Here we give the electron affinity and minimum direct gap for 6 single layers that contain sulfur. These are calculated values, obtained with HSEsol in VASP. The crystal structures used here had been relaxed beforehand with r2SCAN+D3(BJ).

\begin{tabular}{lrr}
\hline
crystal & electron affinity (eV) & minimum direct gap (eV) \\
\hline
HfSnS4 & 6.135 & 1.8 \\
Hf2TiSe3S3 & 5.190 & 1.0 \\
Sb2S3 & 5.066 & 1.4 \\
Bi2Te2S & 4.531 & 1.7 \\
WS2 & 3.832 & 2.3 \\
InSbS & 3.367 & 2.4 \\
\hline
\end{tabular}

In this set, a larger electron affinity generally comes with a smaller minimum direct gap, although the relation is not strict. Compare HfSnS4 and Sb2S3. The electron affinity of HfSnS4 (6.135 eV) is larger than that of Sb2S3 (5.066 eV), but the minimum direct gap of HfSnS4 (1.8 eV) is larger than that of Sb2S3 (1.4 eV).